Table of surface energy, density of states near the Fermi level and work function for films that contain silver

This table collects calculated surface energy, density of states near the Fermi level and work function for 10 films that contain silver. The method throughout is PBE, and the program is Quantum ESPRESSO.

| crystal | crystal structure | film | surface energy (J/m²) | DOS within 0.2 eV of the Fermi level (states/eV per atom) | work function (eV) |
|---|---|---|---|---|---|
| Hf2Ag(100) | I4/mmm | 6.4 Å | 1.80 | 1.217 | 3.543 |
| LaCuAg(11-20) | P-6m2 | 6.9 Å | 0.99 | 1.008 | 3.440 |
| ScAg2(001) | I4/mmm | 13.5 Å | 1.30 | 0.791 | 4.405 |
| Al2CoAg(110) | P4/mmm | 4.1 Å | 1.44 | 0.650 | 4.470 |
| AgPt(11-20) | WC type | 4.2 Å | 1.46 | 1.063 | 4.690 |
| SrAg2Hg(001) | Cmcm | 11.3 Å | 0.63 | 0.518 | 3.623 |
| Al3Co2Ag2(010) | Cm | 5.7 Å | 1.59 | 0.962 | 4.106 |
| LiAg(110) | CsCl type | 9.0 Å | 0.61 | 0.323 | 3.478 |
| Al2CuAg(11-20) | R3m | 4.3 Å | 1.02 | 0.402 | 4.215 |
| AlCuAg(11-20) | R3m | 5.7 Å | 0.99 | 0.380 | 4.110 |

Among these crystals the density of states near the Fermi level is highest for Hf2Ag(100) and lowest for LiAg(110), with values of 1.217 states/eV per atom and 0.323 states/eV per atom. Broadly, the density of states near the Fermi level follows the surface energy: a higher surface energy mostly goes with a higher density of states near the Fermi level. One exception is Al2CoAg(110). Its surface energy is higher than that of LaCuAg(11-20) (1.44 J/m² against 0.99 J/m²), yet its density of states near the Fermi level is lower (0.650 states/eV per atom against 1.008 states/eV per atom). Al2CoAg(110) and AgPt(11-20) have nearly the same surface energy (1.44 J/m² and 1.46 J/m²), but clearly different densities of states near the Fermi level: 0.650 states/eV per atom and 1.063 states/eV per atom.